**Computed band gap, density and volume per atom for crystals that contain cadmium**

Each row of the table is one of 10 crystals that contain cadmium, and the columns give the band gap, density and volume per atom. These values were obtained by calculation with HSE06 in the unnamed code.

| crystal | structure | band gap (eV) | density (g/cm³) | volume per atom (Å³) |
|---|---|---|---|---|
| CdWN2 | P6_3/mmc | 0.0 | 12.09 | 11.13 |
| MnCd2Re5Ge4 | Cmmm | 0.0 | 11.60 | 17.90 |
| Zr4Ti4CdAg3 | I4mm | 0.0 | 7.07 | 19.43 |
| GaCdCuS3 | Cc | 1.5 | 4.51 | 20.98 |
| BeCdSi2As4 | I-4 | 1.8 | 4.64 | 21.34 |
| CdP2 | Pna2_1 | 2.1 | 4.11 | 23.46 |
| Cd3PbSe4 | Pm-3m | 0.0 | 7.26 | 24.60 |
| CdS | zinc blende | 2.1 | 4.71 | 25.49 |
| CdHgS2 | Pna2_1 | 1.3 | 6.08 | 25.74 |
| CdSn4Se5 | I4/m | 0.3 | 6.13 | 26.61 |

As a rough rule, crystals with a higher density tend to have a smaller band gap. CdS and GaCdCuS3 run against this tendency. CdS has the higher density of the two (4.71 g/cm³ and 4.51 g/cm³), while its band gap is larger (2.1 eV and 1.5 eV). CdHgS2 and CdSn4Se5 have nearly the same density, 6.08 g/cm³ and 6.13 g/cm³, but clearly different band gap: 1.3 eV against 0.3 eV. Keep in mind that such calculations cannot show whether every one of these crystals can be made, and some are known only on paper.